### Crystals of three elements: minimum direct gap and effective hole mass

The following table gives minimum direct gap and effective hole mass for 14 crystals of three elements, as calculated by PySCF at the PBEsol level. Input structures: relaxed with r2SCAN.

| crystal | structure | minimum direct gap (eV) | hole mass (mₑ) |
|---|---|---|---|
| CsGeI3 | cubic perovskite | 0.4 | 0.04 |
| CsGeBr3 | cubic perovskite | 0.4 | 0.04 |
| CsZnSb | P-6m2 | 0.4 | 0.10 |
| CsAuBr3 | I4/mmm | 0.6 | 0.18 |
| Y5GaN6 | P-6m2 | 1.0 | 0.30 |
| Sc5GaN6 | P-6m2 | 1.5 | 0.30 |
| Al5As2P3 | I-4m2 | 1.5 | 0.32 |
| TiZnN2 | P3m1 | 1.3 | 0.40 |
| Si2SnC3 | P6_3mc | 2.5 | 0.58 |
| TaRuP | half-Heusler | 1.5 | 0.62 |
| TaRuAs | half-Heusler | 0.9 | 0.63 |
| KNbS3 | R3m | 1.3 | 0.64 |
| TaIrGe | half-Heusler | 1.6 | 0.65 |
| CsAu3Te2 | P-3m1 | 2.3 | 0.78 |

For the 5 entries that contain caesium, the mean minimum direct gap is 0.8 eV. It is 1.5 eV for all other entries. Crystals with a larger minimum direct gap tend to have a larger effective hole mass. Sc5GaN6 and TaRuAs do not follow this tendency. The minimum direct gap of Sc5GaN6 is larger (1.5 eV vs. 0.9 eV), yet its effective hole mass is smaller than that of TaRuAs (0.30 mₑ vs. 0.63 mₑ). A further exception is Si2SnC3, which has the larger minimum direct gap (2.5 eV against 1.3 eV for KNbS3), yet its effective hole mass is smaller than that of KNbS3 (0.58 mₑ against 0.64 mₑ).